# Data for crystals of space group Pm-3m: volumes per atom

In the table below, 17 crystals of space group Pm-3m are listed together with their volumes per atom, which were calculated with MACE-MPA-0 using MACE 0.3.16. The mean atomic mass in the table is not a result of the calculations but follows from the formula.

| crystal | mean atomic mass (u) | volume per atom (Å³) |
|---|---|---|
| B4P3N | 18.77 | 9.6 |
| GaNi3N | 51.96 | 10.9 |
| Mn3GaN | 49.71 | 11.0 |
| CaMg3F8 | 22.08 | 11.2 |
| Mn3ZnC | 48.44 | 11.6 |
| Zr3TiN4 | 47.20 | 11.7 |
| Hf3NbC4 | 84.55 | 12.3 |
| Ni3PbC | 79.06 | 12.3 |
| Mn3SnC | 59.11 | 12.4 |
| Ca3MgO4 | 26.07 | 13.2 |
| Ti3VCo8Sn4 | 71.30 | 13.8 |
| CeIr3B | 145.52 | 15.5 |
| Sc3InB | 52.10 | 20.1 |
| Sr3ZnO | 68.85 | 27.9 |
| Sn3PbTe4 | 134.22 | 33.4 |
| Rb3BrO | 70.46 | 34.3 |
| Ba4Te3Se | 126.39 | 42.7 |

The volume per atom ranges from 9.6 Å³ for B4P3N to 42.7 Å³ for Ba4Te3Se. As a rule, the crystals with the higher mean atomic mass are also those with the larger volume per atom. This does not hold for Hf3NbC4 and Sc3InB. The mean atomic mass of Hf3NbC4 is higher (84.55 u against 52.10 u), but its volume per atom is smaller (12.3 Å³ against 20.1 Å³). For Ti3VCo8Sn4 and Rb3BrO, the mean atomic mass is almost equal (71.30 u and 70.46 u), while the volume per atom is clearly not (13.8 Å³ and 34.3 Å³).